## Crystals of space group P-6m2: elastic constant C33, formation energy, mean nearest-neighbour distance and elastic constant C13

For each of 11 crystals of space group P-6m2, the table gives the elastic constant C33, formation energy, mean nearest-neighbour distance and elastic constant C13 as calculated with PET-MAD-S 1.6 in UPET.

| crystal | C33 (GPa) | formation energy (eV/atom) | mean nearest-neighbour distance (Å) | C13 (GPa) |
|---|---|---|---|---|
| W2Mo3N5 | 567.7 | -0.3474 | 2.16 | 202 |
| Ti7NbS8 | 251.8 | -1.6105 | 2.49 | 84 |
| Na8Li3InPb4 | 33.1 | -0.2200 | 3.12 | 9 |
| WMo3N4 | 549.7 | -0.4782 | 2.15 | 154 |
| HfMo2N3 | 598.2 | -0.8109 | 2.21 | 214 |
| InAg2Sn | 102.3 | 0.0830 | 2.96 | 49 |
| HfMo5N6 | 512.9 | -0.5409 | 2.17 | 173 |
| HfGaP2F | 255.2 | -1.1207 | 2.32 | 69 |
| Sr2Y2P2C | 93.3 | -0.7128 | 2.76 | 25 |
| Na6SeC | 40.9 | 0.0397 | 2.66 | 8 |
| CaLiY6 | 58.4 | 0.1708 | 3.57 | 16 |

The highest elastic constant C33 in the table belongs to HfMo2N3, at 598.2 GPa, and the lowest to Na8Li3InPb4, at 33.1 GPa. On the whole, a higher elastic constant C33 goes with a higher elastic constant C13.

The tendency does not hold for WMo3N4 and HfMo5N6. Here the crystal with the higher elastic constant C33, WMo3N4 (549.7 GPa against 512.9 GPa), has the lower elastic constant C13 (154 GPa against 173 GPa). The mean elastic constant C33 is 557.1 GPa for the 4 crystals that contain molybdenum and 119.3 GPa for the remainder.